**Computed ionisation energy and electron affinity for films that contain oxygen**

Below are the ionisation energy and electron affinity for 8 films that contain oxygen. I computed every value with optB88-vdW in CP2K.

```
crystal       crystal structure                   film  ionisation energy (eV)  electron affinity (eV)
Li2O(010)                  Pnma                  9.3 Å                     3.9                    1.55
LaCO(010)                  C2/m                  4.0 Å                     5.2                    1.63
ZrO2(100)              P4_2/nmc                  7.2 Å                     6.3                    2.92
LiNbO3(0001)                R-3                 14.2 Å                     7.0                    3.13
Ta2O5(110)                 Cmmm                  3.7 Å                     7.0                    4.13
GeO2(0001)               P3_221                  9.6 Å                     8.5                    5.13
CdO(110)            zinc blende                  7.3 Å                     6.0                    5.32
HfSnO4(010)                   –  7 Å, O at the surface                     8.1                    5.85
```

As a rough rule, a higher ionisation energy comes with a larger electron affinity in these crystals. I note LiNbO3(0001) as an exception. Against CdO(110), it has the higher ionisation energy (7.0 eV against 6.0 eV), while its electron affinity is smaller (3.13 eV against 5.32 eV).